Comparing crystals that contain strontium by density, formation energy and volume per atom

Below you will find 14 crystals that contain strontium. Their density, formation energy and volume per atom were calculated with PBEsol, and VASP was the program used. The mean atomic mass in the table is not a calculated result. It follows directly from the chemical formula.

```
crystal      structure  density (g/cm³)  formation energy (eV/atom)  volume per atom (Å³)  mean atomic mass (u)
SrCa2CO           P3m1              2.6                       -0.83                24.572                 39.16
SrAl2B2O7          R32              2.7                       -2.91                13.976                 22.93
SrO2          I4_1/amd              3.5                       -1.22                19.118                 39.87
Ba2SrSc2S6        I4mm              3.7                       -2.02                26.392                 58.60
Sr6CSN2         P4/mmm              4.0                       -0.37                24.548                 59.78
SrCa2Ti3O9        Amm2              4.4                       -3.25                11.565                 30.36
Sr3Mn2O5          Immm              5.4                       -2.35                13.864                 45.27
SrEuTi2O6        Fm-3m              6.1                       -3.29                11.744                 43.13
Sr4HfNb3O12        P-1              6.4                       -3.09                13.016                 49.98
BaSr2Ge3O9      P4/mmm              6.6                       -2.32                11.344                 44.96
SrCu2Ge2        I4/mmm              6.6                       -0.41                18.012                 71.99
SrZr2PbO6         Pmm2              6.6                       -2.97                14.320                 57.33
SrCaPb2O6        I-42m              7.4                       -1.77                14.369                 63.81
SrCaZn4Bi4        P2/m              7.4                       -0.28                27.553                122.51
```

Among these crystals, SrCaZn4Bi4 has the largest volume per atom (27.553 Å³). The smallest value, 11.344 Å³, is found for BaSr2Ge3O9. One trend stands out: when the formation energy is higher, the volume per atom is in most cases larger too. Looking closely, SrCu2Ge2 and Ba2SrSc2S6 do not fit the pattern. The formation energy is -0.41 eV/atom for SrCu2Ge2 and -2.02 eV/atom for Ba2SrSc2S6, while the volume per atom is 18.012 Å³ for SrCu2Ge2 and 26.392 Å³ for Ba2SrSc2S6, so the volume per atom of SrCu2Ge2 is smaller. Likewise, comparing BaSr2Ge3O9 and Sr4HfNb3O12 shows that the tendency does not always hold. The formation energy is higher for BaSr2Ge3O9 (-2.32 eV/atom) than for Sr4HfNb3O12 (-3.09 eV/atom), but the volume per atom is smaller for BaSr2Ge3O9 (11.344 Å³) than for Sr4HfNb3O12 (13.016 Å³). The 10 crystals that contain oxygen have a mean volume per atom of 14.789 Å³. For the others, the mean is 24.126 Å³.